### Table of mean nearest-neighbour distance and surface energy for films with (100) faces

The table below lists the mean nearest-neighbour distance and surface energy of 6 films with (100) faces, calculated with PET-MAD-S 1.6 in UPET.

```
crystal           crystal structure    film  mean nearest-neighbour distance (Å)  surface energy (J/m²)
SiO2(100)                  P4_12_12  10.1 Å                               1.5750                    2.2
ZnSnO3(100)                    C2/m  12.6 Å                               1.9552                    0.7
Mg2Zn2HgSe5(100)              I-4m2   8.3 Å                               2.4702                    0.4
Ti2Mo3(100)                    C2/m   6.3 Å                               2.5904                    2.7
WGe2(100)                    I4/mmm   6.7 Å                               2.6164                    2.1
AlGa(100)                      Cmmm   6.1 Å                               2.8001                    0.7
```

No clear relation between the mean nearest-neighbour distance and the surface energy is apparent in this table. Among these crystals, Ti2Mo3(100) shows the highest surface energy (2.7 J/m²), while Mg2Zn2HgSe5(100) shows the lowest (0.4 J/m²).